For 9 crystals that contain selenium, we calculated the effective electron mass, formation energy and mean nearest-neighbour distance with r2SCAN+rVV10 in the unnamed plane-wave code, and the results are listed in the table. The mean atomic mass follows from the formula of each crystal and was not calculated.

| crystal | structure | electron mass (mₑ) | formation energy (eV/atom) | mean atomic mass (u) | mean nearest-neighbour distance (Å) |
|---|---|---|---|---|---|
| WMo3Se8 | P-6m2 | 0.59 | -0.72 | 92 | 2.53 |
| Be4CdSe2S3 | R3m | 0.54 | -1.00 | 40 | 2.16 |
| Sn4Se3S5 | Cm | 0.52 | -0.53 | 73 | 2.61 |
| ZnBe3Se3S | R3m | 0.39 | -0.96 | 45 | 2.20 |
| Ge4Te2SeS | Pm | 0.23 | -0.11 | 82 | 2.55 |
| Mg2ZnCd3Se5S | P3m1 | 0.17 | -0.98 | 73 | 2.54 |
| Zn4CdSe2S3 | R3m | 0.16 | -0.89 | 63 | 2.36 |
| Zn2TeSe | P3m1 | 0.13 | -0.64 | 84 | 2.49 |
| GaInSe2 | P6_3mc | 0.12 | -0.64 | 86 | 2.55 |

As a rule, the crystals with a higher formation energy also have a larger mean nearest-neighbour distance, though the rule is not strict. The tendency does not hold everywhere. Take Zn4CdSe2S3 and Mg2ZnCd3Se5S: Zn4CdSe2S3 has the higher formation energy, -0.89 eV/atom against -0.98 eV/atom, but its mean nearest-neighbour distance of 2.36 Å is smaller than the 2.54 Å of Mg2ZnCd3Se5S. It helps to group the crystals. Those that contain cadmium, 3 in all, have a mean formation energy of -0.96 eV/atom, while the others come to -0.60 eV/atom. Of all the crystals listed, Ge4Te2SeS has the highest formation energy (-0.11 eV/atom) and Be4CdSe2S3 the lowest (-1.00 eV/atom).